The values in the table are computed ones: the mean nearest-neighbour distance and density of states near the Fermi level of 8 films that contain sodium, from PBEsol runs in VASP.

| crystal | crystal structure | film | mean nearest-neighbour distance (Å) | DOS within 0.2 eV of the Fermi level (states/eV per atom) |
|---|---|---|---|---|
| NaZnSb(100) | P4/nmm | 11.0 Å | 2.825 | 0.1 |
| NaCu4S4(11-20) | P-3m1 | 7.5 Å | 2.240 | 0.3 |
| Na3C2O4(010) | – | 8 Å, C at the surface | 1.583 | 0.4 |
| NaTl2Ag(001) | – | 8 Å, Ag at the surface | 2.995 | 0.7 |
| NaNiSe2(001) | C2/c | 7.3 Å | 2.399 | 0.7 |
| CsRb3Na2(010) | – | 13 Å, Na at the surface | 4.457 | 1.0 |
| NaLiO4(110) | P2/m | 5.1 Å | 1.624 | 1.0 |
| NaPrS2(11-20) | R-3m | 8.1 Å | 2.713 | 1.6 |

We looked for a trend between the density of states near the Fermi level and the mean nearest-neighbour distance here and found none worth stating. Among these crystals, Na3C2O4(010) has the smallest mean nearest-neighbour distance, 1.583 Å, while CsRb3Na2(010) has the largest mean nearest-neighbour distance, 4.457 Å.